# Computed maximum zone-centre phonon frequency without LO shift, band gap, minimum optical phonon frequency and mean nearest-neighbour distance for crystals that contain barium

The table below has 17 crystals that contain barium in it. The columns are maximum zone-centre phonon frequency without LO shift, band gap, minimum optical phonon frequency and mean nearest-neighbour distance. None of it is measured. It all comes from PBE runs in the unnamed code.

| crystal | max. phonon at Γ, no LO shift (cm⁻¹) | band gap (eV) | min. optical phonon at Γ (cm⁻¹) | mean nearest-neighbour distance (Å) |
|---|---|---|---|---|
| BaCa5 (C2/m) | 140 | 0.00 | 53.0 | 3.95 |
| Ba3Ca3InBiO2 (P-4m2) | 345 | 0.00 | -126.4 | 2.76 |
| BaSr2Hf3O9 (P-3m1) | 797 | 3.71 | -111.8 | 2.25 |
| BaCaSn2O6 (P4/mmm) | 741 | 0.94 | -151.8 | 2.23 |
| BaSrNb2O6 (P4/mmm) | 633 | 0.00 | 67.2 | 2.21 |
| BaCaNb2O6 (P4/mmm) | 651 | 0.00 | -88.8 | 2.20 |
| Ba2ScTaO6 (P4/mmm) | 719 | 1.17 | -113.7 | 2.18 |
| Ba3Ti2SnO9 (P4/mmm) | 665 | 1.81 | -273.9 | 2.18 |
| Ba3Nb2ZnO9 (P-3m1) | 754 | 2.92 | 86.0 | 2.18 |
| BaTiO3 (cubic perovskite) | 454 | 1.78 | -244.0 | 2.18 |
| BaTiO3 (P6_3/mmc) | 741 | 1.83 | -161.9 | 2.15 |
| Ba2SrTi3O9 (Cmmm) | 713 | 1.79 | -212.8 | 2.15 |
| Ba2CaWO6 (I4/m) | 788 | 2.92 | 18.7 | 2.15 |
| Ba2SrTi3O9 (P4mm) | 790 | 1.86 | -104.1 | 2.08 |
| BaTiO3 (R3m) | 541 | 2.63 | 151.7 | 2.05 |
| BaMgTi2O6 (R3m) | 805 | 2.67 | -158.5 | 1.96 |
| BaSr2MgGe2O8 (P-3m1) | 794 | 3.75 | -100.6 | 1.95 |

Split the table. The 5 crystals that contain calcium have a mean band gap of 0.77 eV. The others have 2.16 eV. Now compare the band gap with the maximum zone-centre phonon frequency without LO shift. A larger band gap mostly comes with a higher maximum zone-centre phonon frequency without LO shift. But look at BaTiO3 (R3m) and BaCaSn2O6. BaTiO3 (R3m) has the larger band gap, 2.63 eV against 0.94 eV. Yet its maximum zone-centre phonon frequency without LO shift is lower: 541 cm⁻¹ against 741 cm⁻¹.

Here are the phonon frequencies. Watch for negative values. Each one marks an imaginary frequency. That tells us this form of the structure is not stable. One thing to keep in mind. These calculations do not tell us whether every one of these crystals can be made. Some exist only on paper.